# Calculated mean nearest-neighbour distance and density for crystals of two elements

The mean nearest-neighbour distance and density given here for 10 crystals of two elements are results of PET-OMat-S calculations carried out with UPET. Mean atomic masses are taken from the chemical formula and are not results of the calculations.

\begin{tabular}{lrrrr}
\hline
crystal & structure & mean atomic mass (u) & mean nearest-neighbour distance (Å) & density (g/cm³) \\
\hline
Si3Ge & P2\_1/m & 39.2 & 2.38 & 3.080 \\
CuS & Cmcm & 47.8 & 2.20 & 4.681 \\
SiGe3 & R-3m & 61.5 & 2.44 & 4.457 \\
MnPd & C2/m & 80.7 & 2.66 & 8.764 \\
HfS2 & Pca2\_1 & 80.9 & 2.53 & 6.757 \\
LiAu & R-3m & 102.0 & 2.70 & 10.508 \\
HfSi & Pnma & 103.3 & 2.59 & 9.986 \\
CoAu & R-3m & 128.0 & 2.72 & 14.380 \\
W3P & I-42m & 145.6 & 2.48 & 16.271 \\
Hf2Cd & I4/mmm & 156.5 & 3.06 & 11.777 \\
\hline
\end{tabular}

Crystals with a larger mean nearest-neighbour distance tend to have a higher mean atomic mass as well. This does not hold for MnPd and W3P. The mean nearest-neighbour distance of MnPd is larger, 2.66 Å against 2.48 Å, while its mean atomic mass is lower, 80.7 u against 145.6 u.